## Computed lattice parameter a and formation energy for crystals of space group Im-3m

We report here the lattice parameter a and formation energy of 6 crystals of space group Im-3m, as calculated at the r2SCAN+D4 level in VASP 6.6.1. The column for mean atomic mass requires no calculation, since it is fixed by the formula of each crystal.

| crystal | mean atomic mass (u) | a (Å) | formation energy (eV/atom) |
|---|---|---|---|
| K4Br3Cl | 53.94 | 7.8206 | -2.09 |
| K4BrCl3 | 42.83 | 7.6173 | -2.16 |
| AgTe3 | 122.67 | 6.0779 | -0.01 |
| AgSe3 | 86.20 | 5.5058 | 0.04 |
| Se3S | 67.24 | 5.4921 | 0.31 |
| SeS3 | 43.79 | 5.2523 | 0.47 |

Of the crystals considered, SeS3 has the highest formation energy, at 0.47 eV/atom, whereas K4BrCl3, at -2.16 eV/atom, has the lowest. Crystals with a larger lattice parameter a generally have a lower formation energy. The comparison of K4Br3Cl with K4BrCl3 runs counter to this trend. Although K4Br3Cl has the larger lattice parameter a of the two (7.8206 Å against 7.6173 Å), its formation energy is higher (-2.09 eV/atom against -2.16 eV/atom). Of the crystals in the table, 3 contain selenium. Their mean formation energy is 0.27 eV/atom, whereas the remaining crystals average -1.42 eV/atom.